### Point defects in crystals that contain gallium: calculated gap between filled and empty levels and maximum atomic spin moment

The following table summarizes the gap between filled and empty levels and maximum atomic spin moment calculated for 12 point defects in crystals that contain gallium, where every calculation used HSE06@PBE in GPAW 26.7.0. All calculations were carried out on structures that had been relaxed beforehand using r2SCAN.

```
crystal     crystal structure                                                    defect  gap between filled and empty levels (eV)  max. spin moment of an atom (μB)
Al2GaInN4               P-42m                          N interstitial, cell of 33 atoms                                      2.12                              0.19
Ga4Se3S                     –  Se-on-Ga antisite (site 4 of 4), sheet, cell of 32 atoms                                      0.61                              0.15
Al4GaInN6                  Cm                                 C-doped, cell of 48 atoms                                      1.32                              0.18
Al3Ga2InN6                 Cm                                 C-doped, cell of 36 atoms                                      1.20                              0.18
Al2GaF9                  Cmmm                                 S-doped, cell of 24 atoms                                      2.12                              0.48
Ga2HgSe4                  I-4                                Sb-doped, cell of 35 atoms                                      0.80                              0.24
KGaF4                   I-4m2                                Zn-doped, cell of 30 atoms                                      2.12                              0.24
GaN               zinc blende                              Ga vacancy, cell of 31 atoms                                      1.00                              0.23
GaTeCl                      –                         Sn-doped, sheet, cell of 36 atoms                                      0.80                              0.14
Al5GaN6                    R3                                                   4.17% C                                      1.42                              0.18
GaInSe2                     –                         Pb-doped, sheet, cell of 32 atoms                                      0.73                              0.14
Ga3InO6                    Cm                                 P-doped, cell of 30 atoms                                      1.85                              0.29
```

The 3 crystals that contain selenium have a mean gap between filled and empty levels of 0.71 eV, while the remaining ones average 1.55 eV. Across the table, the gap between filled and empty levels generally follows the maximum atomic spin moment: where the maximum atomic spin moment is larger, the gap between filled and empty levels is usually larger too. For Sb-doped Ga2HgSe4 and Al5GaN6 with 4.17% C the tendency does not hold. With 0.24 μB, the maximum atomic spin moment of Sb-doped Ga2HgSe4 is larger than the 0.18 μB of Al5GaN6 with 4.17% C, yet its gap between filled and empty levels, 0.80 eV, is smaller than 1.42 eV.